The minimum direct gap and effective electron mass given below for 10 crystals that contain bismuth were obtained from LDA calculations performed with GPAW. The structures employed here were taken from earlier relaxations performed with r2SCAN+D3(BJ).

| crystal | structure | minimum direct gap (eV) | electron mass (mₑ) |
|---|---|---|---|
| Bi2S3 | Pnnm | 0.4 | 0.1 |
| BiCl | C2/m | 0.4 | 0.2 |
| BiTeBr | Pnma | 1.1 | 0.3 |
| Bi2Se2ICl | Pmn2_1 | 1.5 | 0.3 |
| BiSbS2I2 | Pmn2_1 | 1.5 | 0.3 |
| BiSBr | Pnma | 1.8 | 0.4 |
| Bi2S2ICl | Pmn2_1 | 1.8 | 0.4 |
| AuBiCl4 | Cmmm | 0.8 | 0.4 |
| Bi2SeO5 | Aem2 | 2.9 | 0.6 |
| BiBr3 | C2/m | 2.5 | 0.6 |

Crystals with a larger effective electron mass generally also have a larger minimum direct gap, although the trend is not without exceptions. AuBiCl4 and Bi2Se2ICl provide a counterexample. The effective electron mass of AuBiCl4 is larger (0.4 mₑ against 0.3 mₑ), but the minimum direct gap of AuBiCl4 is smaller (0.8 eV against 1.5 eV).